What the table holds is the band gap, electron affinity and ionisation energy of 14 films with (010) faces, and every value comes from a PBE calculation run in GPAW 26.7.0. Just so it's clear where the structures come from, they had been relaxed with PBEsol beforehand, not with the method used for these values.

| crystal | crystal structure | film | band gap (eV) | electron affinity (eV) | ionisation energy (eV) |
|---|---|---|---|---|---|
| GeSnO4(010) | Cmmm | 13.1 Å | 1.00 | 6.41 | 7.4 |
| Au2O3(010) | Fdd2 | 12.8 Å | 0.25 | 5.80 | 6.1 |
| AlGa5P6(010) | Cm | 5.8 Å | 0.40 | 5.11 | 5.5 |
| Ta2O5(010) | – | 13 Å, O at the surface | 0.78 | 4.80 | 5.6 |
| OsSbSe(010) | P2_1/c | 12.6 Å | 0.21 | 4.50 | 4.7 |
| PbCl2(010) | Pnma | 6.7 Å | 2.76 | 4.46 | 7.2 |
| Sb2Te2Se(010) | C2/m | 8.4 Å | 0.46 | 4.04 | 4.5 |
| BiSI(010) | Pnma | 8.3 Å | 1.92 | 3.81 | 5.7 |
| Li2AgCl3(010) | Immm | 13.1 Å | 2.83 | 2.63 | 5.5 |
| Na2Zn2S3(010) | P2_1/c | 7.1 Å | 2.44 | 2.38 | 4.8 |
| YScIn2N4(010) | – | 9 Å, Y at the surface | 1.39 | 2.05 | 3.4 |
| HfO2(010) | – | 8 Å, Hf at the surface | 1.83 | 1.84 | 3.7 |
| SrF2(010) | Pnma | 7.5 Å | 6.10 | 1.16 | 7.3 |
| BaH2(010) | Pnma | 8.2 Å | 2.62 | 1.02 | 3.6 |

As a rough rule in this table, a larger band gap goes along with a smaller electron affinity, with some exceptions. Take PbCl2(010) and YScIn2N4(010), though. The band gap of PbCl2(010) is larger, 2.76 eV to 1.39 eV, but its electron affinity, at 4.46 eV, is larger than the 2.05 eV of YScIn2N4(010). A further pair goes against the trend. Comparing GeSnO4(010) with OsSbSe(010), the band gap is 1.00 eV against 0.21 eV, so GeSnO4(010) has the larger band gap, while its electron affinity comes out larger: 6.41 eV against 4.50 eV.